## The minimum direct gaps of crystals that contain nitrogen

For 14 crystals that contain nitrogen, the table shows the minimum direct gaps. These were obtained from HSEsol calculations in the unnamed plane-wave code. The geometry of each crystal was relaxed beforehand, using r2SCAN. Unlike the other columns, the mean atomic mass comes from the formula alone.

| crystal | mean atomic mass (u) | minimum direct gap (eV) |
|---|---|---|
| Sc3In2N5 (Immm) | 43 | 2.104 |
| AlGa2N3 (C2/m) | 35 | 2.158 |
| ScAlN2 (C2/m) | 25 | 2.293 |
| InAlN2 (C2/m) | 42 | 2.869 |
| H4NF (P6_3mc) | 6 | 8.205 |
| LuScGa6N8 (C2/m) | 47 | 1.302 |
| GaIn5N6 (P31m) | 61 | 0.908 |
| ScAlBN3 (P3m1) | 21 | 4.018 |
| ScCN (C2/m) | 24 | 2.284 |
| ScAl2GaN4 (P4/mmm) | 28 | 1.880 |
| Sc4AlN5 (Immm) | 28 | 1.771 |
| LaCN (C2/m) | 55 | 1.485 |
| YCN (C2/m) | 38 | 2.197 |
| AlInBN3 (P3m1) | 32 | 2.221 |

The minimum direct gap is largest for H4NF, with 8.205 eV. It is smallest for GaIn5N6, with 0.908 eV. The table shows an inverse link. A larger minimum direct gap mostly comes with a lower mean atomic mass. Compare InAlN2 with ScAl2GaN4. The minimum direct gap is larger for InAlN2 (2.869 eV) than for ScAl2GaN4 (1.880 eV). Still, the mean atomic mass of InAlN2 is higher, at 42 u against 28 u. Along ScCN 2.284 eV, YCN 2.197 eV, LaCN 1.485 eV, one element is replaced by the next one down its group. Each step lowers the minimum direct gap.